**Crystals of space group R3m, mean nearest-neighbour distance and formation energy from calculation**

For 9 crystals of space group R3m, mean nearest-neighbour distance and formation energy were computed at the PET-OMat-S level using UPET and are summarized in the table. The mean atomic mass column is obtained from composition alone, not from the calculations.

| crystal | mean nearest-neighbour distance (Å) | formation energy (eV/atom) | mean atomic mass (u) |
|---|---|---|---|
| SiGeSn3C3 | 2.108 | 0.6588 | 62 |
| Ge3Sn3C2 | 2.285 | 0.4569 | 75 |
| Ga5As3P2 | 2.429 | -0.3569 | 64 |
| ZnHg4Te3S2 | 2.672 | -0.1775 | 131 |
| Tl2GeI3Cl3 | 2.712 | -0.7814 | 108 |
| Mg4ZnCd3Te8 | 2.786 | -0.6674 | 95 |
| AgAuI2 | 2.838 | -0.2109 | 140 |
| AgSnTeSe | 2.912 | -0.2242 | 108 |
| CsYBr2Cl2 | 2.923 | -2.1359 | 75 |

The mean nearest-neighbour distance of CsYBr2Cl2, 2.923 Å, is the maximum of the set. The minimum, 2.108 Å, belongs to SiGeSn3C3. In most cases the formation energy is lower where the mean nearest-neighbour distance is larger. For AgSnTeSe and Tl2GeI3Cl3 the trend does not hold: AgSnTeSe has the larger mean nearest-neighbour distance (2.912 Å, 2.712 Å for Tl2GeI3Cl3), and its formation energy of -0.2242 eV/atom is higher than the -0.7814 eV/atom of Tl2GeI3Cl3. A second exception is AgAuI2 against Ga5As3P2: the mean nearest-neighbour distance of AgAuI2 is larger (2.838 Å against 2.429 Å), yet its formation energy is higher (-0.2109 eV/atom against -0.3569 eV/atom). Despite similar mean nearest-neighbour distance (2.912 Å for AgSnTeSe, 2.923 Å for CsYBr2Cl2), the formation energy differs markedly: -0.2242 eV/atom against -2.1359 eV/atom.